Listed here are 8 crystals of space group P6_3mc that contain carbon with their formation energy, lattice parameter a and density, calculated with PET-MAD-S 1.6 in UPET 0.3.1.

```
crystal	formation energy (eV/atom)	a (Å)	density (g/cm³)
HfTiC2	-0.5586	3.69	7.972
TaSnC2	0.3645	3.50	8.894
HfSi2C3	-0.1705	3.23	6.166
TaC	-0.2371	3.42	11.462
TaGeC2	0.2644	3.31	8.707
TaVC2	-0.2286	3.55	8.755
NbSiC2	0.0033	3.19	4.914
TaSiC2	-0.0415	3.24	7.887
```

The density and the lattice parameter a tend to rise together. TaC and HfTiC2 go against this tendency. The density of TaC is higher (11.462 g/cm³ against 7.972 g/cm³), yet its lattice parameter a is smaller (3.42 Å against 3.69 Å). Averaged over the 3 crystals that contain silicon, the lattice parameter a is 3.22 Å. The other crystals average 3.49 Å. HfTiC2 has the largest lattice parameter a, at 3.69 Å, and NbSiC2 the smallest, at 3.19 Å. Down the group, the lattice parameter a rises at each step: TaSiC2 3.24 Å, TaGeC2 3.31 Å, TaSnC2 3.50 Å.